## Volume per atom, density and formation energy of crystals of space group F-43m

The volume per atom, density and formation energy of 13 crystals of space group F-43m were calculated with PET-OMat-S, using UPET, and are collected in the table.

| crystal | volume per atom (Å³) | density (g/cm³) | formation energy (eV/atom) |
|---|---|---|---|
| Mg2CdPb | 25.17 | 6.073 | -0.0106 |
| Sc4MnZnSe8 | 24.54 | 4.505 | -1.3721 |
| InMo4Se8 | 21.76 | 6.637 | -0.5681 |
| Li2AgBi | 20.07 | 6.841 | -0.3461 |
| Mg2AgGe | 19.49 | 4.881 | 0.0105 |
| LiMg2Ge | 19.06 | 2.791 | -0.1286 |
| LiMgAuSn | 18.59 | 7.745 | -0.3992 |
| ZrHfMo4 | 18.22 | 9.924 | -0.1469 |
| LiZnAuSn | 18.22 | 8.840 | -0.2487 |
| TiAlWMo | 15.69 | 9.383 | -0.1331 |
| ScHfNi4 | 13.65 | 9.288 | -0.5023 |
| TiMnRhGe | 13.39 | 8.631 | -0.5864 |
| Hf5SnN8 | 13.36 | 9.971 | -1.4180 |

Across the table, volume per atom and density tend to run in opposite directions: crystals with a larger volume per atom mostly have a lower density. Comparing ZrHfMo4 with TiMnRhGe gives a counterexample. The volume per atom of ZrHfMo4 (18.22 Å³) exceeds that of TiMnRhGe (13.39 Å³), while the density of ZrHfMo4 (9.924 g/cm³) is higher than that of TiMnRhGe (8.631 g/cm³).

The greater density of ZrHfMo4 relative to TiMnRhGe, despite its larger volume per atom, follows entirely from its mean atomic mass, 109 u compared with 70 u. Another exception is found in Mg2CdPb relative to LiMg2Ge: the volume per atom is larger for Mg2CdPb (25.17 Å³ versus 19.06 Å³), whereas the density is higher for Mg2CdPb (6.073 g/cm³ versus 2.791 g/cm³). That Mg2CdPb is denser than LiMg2Ge despite its larger volume per atom is explained by the heavier atoms of Mg2CdPb: the mean atomic mass is 92 u, compared with 32 u. For the 3 crystals that contain hafnium, the volume per atom averages 15.08 Å³. The other crystals average 19.60 Å³. Mg2CdPb has the largest volume per atom in the table (25.17 Å³), and Hf5SnN8 the smallest volume per atom (13.36 Å³).